### Summary of density and volume per atom for crystals that contain chlorine

For 18 crystals that contain chlorine we calculated the density and volume per atom with PBE, running the unnamed code, and the results are summarised below. The mean atomic mass follows from the formula alone and needs no calculation.

```json
[
  {"crystal": "Cu3Cl", "structure": "Cu3Au type", "density (g/cm³)": 6.64, "volume per atom (Å³)": 14.13, "mean atomic mass (u)": 57},
  {"crystal": "LiCl", "structure": "NiAs type", "density (g/cm³)": 2.06, "volume per atom (Å³)": 17.05, "mean atomic mass (u)": 21},
  {"crystal": "B3Cl2", "structure": "Cmmm", "density (g/cm³)": 1.99, "volume per atom (Å³)": 17.25, "mean atomic mass (u)": 21},
  {"crystal": "LiCl", "structure": "Immm", "density (g/cm³)": 1.88, "volume per atom (Å³)": 18.68, "mean atomic mass (u)": 21},
  {"crystal": "CuCl", "structure": "wurtzite", "density (g/cm³)": 4.12, "volume per atom (Å³)": 19.96, "mean atomic mass (u)": 49},
  {"crystal": "Zr3Cl", "structure": "Cu3Au type", "density (g/cm³)": 5.94, "volume per atom (Å³)": 21.60, "mean atomic mass (u)": 77},
  {"crystal": "Hf4Cl", "structure": "Pm-3m", "density (g/cm³)": 11.51, "volume per atom (Å³)": 21.62, "mean atomic mass (u)": 150},
  {"crystal": "GeCl3", "structure": "I4/mmm", "density (g/cm³)": 3.00, "volume per atom (Å³)": 24.78, "mean atomic mass (u)": 45},
  {"crystal": "GeCl2", "structure": "P6mm", "density (g/cm³)": 3.05, "volume per atom (Å³)": 26.03, "mean atomic mass (u)": 48},
  {"crystal": "Zr2Br3Cl", "structure": "P-6m2", "density (g/cm³)": 4.55, "volume per atom (Å³)": 27.85, "mean atomic mass (u)": 76},
  {"crystal": "NaCl", "structure": "wurtzite", "density (g/cm³)": 1.73, "volume per atom (Å³)": 27.98, "mean atomic mass (u)": 29},
  {"crystal": "K4BeCl3", "structure": "Im-3m", "density (g/cm³)": 1.88, "volume per atom (Å³)": 29.96, "mean atomic mass (u)": 34},
  {"crystal": "Sr3Cl4", "structure": "Pm-3m", "density (g/cm³)": 3.16, "volume per atom (Å³)": 30.42, "mean atomic mass (u)": 58},
  {"crystal": "NaCl", "structure": "I-4m2", "density (g/cm³)": 1.59, "volume per atom (Å³)": 30.58, "mean atomic mass (u)": 29},
  {"crystal": "HfHCl3", "structure": "Pc", "density (g/cm³)": 2.67, "volume per atom (Å³)": 35.61, "mean atomic mass (u)": 57},
  {"crystal": "SnTeCl2", "structure": "P4/mmm", "density (g/cm³)": 3.63, "volume per atom (Å³)": 36.30, "mean atomic mass (u)": 79},
  {"crystal": "CsCl", "structure": "rock salt", "density (g/cm³)": 3.16, "volume per atom (Å³)": 44.26, "mean atomic mass (u)": 84},
  {"crystal": "WTe3Cl2", "structure": "P4/mmm", "density (g/cm³)": 3.69, "volume per atom (Å³)": 47.77, "mean atomic mass (u)": 106}
]
```

- The highest density belongs to Hf4Cl (11.51 g/cm³), the lowest density to NaCl (I-4m2) (1.59 g/cm³).
- Crystals with a higher mean atomic mass tend to have a higher density as well.
- Compare CsCl and Cu3Cl: 84 u against 57 u for the mean atomic mass, but 3.16 g/cm³ against 6.64 g/cm³ for the density, so the density of CsCl is lower despite its higher mean atomic mass.
- CsCl is less dense than Cu3Cl despite its heavier atoms, because they take up more room (44.26 Å³ per atom against 14.13 Å³).
- The tendency also fails for Sr3Cl4 and CuCl, where Sr3Cl4 has the higher mean atomic mass, at 58 u against 49 u, while its density of 3.16 g/cm³ is lower than the 4.12 g/cm³ of CuCl.
- With a volume per atom of 30.42 Å³ against 19.96 Å³ for CuCl, Sr3Cl4 ends up less dense even though its atoms are heavier.